The following table gives volume per atom, density and effective electron mass for 13 crystals of space group P3m1. Each value is a calculated one. The method is LDA, and the program is SIESTA 5.4.2.

```
crystal     volume per atom (Å³)  density (g/cm³)  electron mass (mₑ)
ScIn3N4                    14.96              6.2               0.130
ScAlInN3                   10.52              6.0               0.506
Cu5AuCl6                   18.67              5.4               0.257
ScAlGaN3                    9.48              5.4               0.447
GaIn3Se3S                  26.47              5.4               0.069
Zn2PI                      24.20              5.0               0.181
Al2GaSb2As                 26.52              4.6               0.118
Li2CuBr2Cl                 17.52              4.3               0.337
ZrSi3C4                    11.62              4.0               0.213
LiInS2                     21.76              3.5               0.164
LiGaS2                     19.18              3.0               0.184
MgBeO2                      9.22              2.9               0.429
NaLi5As2                   16.62              2.6               0.317
```

The effective electron mass ranges from 0.069 mₑ for GaIn3Se3S to 0.506 mₑ for ScAlInN3. Crystals with a larger volume per atom mostly have a smaller effective electron mass. Cu5AuCl6 and ScIn3N4 break the pattern. The volume per atom is 18.67 Å³ for Cu5AuCl6 and 14.96 Å³ for ScIn3N4. The effective electron mass is 0.257 mₑ for Cu5AuCl6 and 0.130 mₑ for ScIn3N4, so that of Cu5AuCl6 is larger. This is not the only exception. For Li2CuBr2Cl and ZrSi3C4, the volume per atom is 17.52 Å³ and 11.62 Å³, so Li2CuBr2Cl has the larger volume per atom. The effective electron mass is 0.337 mₑ for Li2CuBr2Cl and 0.213 mₑ for ZrSi3C4, so the effective electron mass of Li2CuBr2Cl is larger. Among these crystals, 3 contain sulfur. Their mean effective electron mass is 0.139 mₑ. For the rest it is 0.293 mₑ.